6 crystals that contain titanium. Columns: formation energy, elastic constant C44 and density of states near the Fermi level. Values calculated with PBE+D3(BJ), run in VASP 6.6.1.

| crystal | structure | formation energy (eV/atom) | C44 (GPa) | DOS within 0.2 eV of the Fermi level (states/eV per atom) |
|---|---|---|---|---|
| TiTe2 | CdI2 type | -0.701 | 28 | 0.47 |
| HfTiTe4 | P-3m1 | -0.749 | 25 | 0.39 |
| TiPtSe3S | P3m1 | -0.784 | 24 | 0.31 |
| ZrTiSe4 | P-3m1 | -1.209 | 19 | 0.23 |
| TiS2 | P6_3mc | -1.401 | 9 | 0.18 |
| TiS2 | CdI2 type | -1.413 | 21 | 0.18 |

In most rows a higher elastic constant C44 goes with a higher density of states near the Fermi level. TiS2 (CdI2 type) and ZrTiSe4 go against the trend. Elastic constant C44: 21 GPa and 19 GPa. Density of states near the Fermi level: 0.18 states/eV per atom and 0.23 states/eV per atom, so the density of states near the Fermi level of TiS2 (CdI2 type) is lower.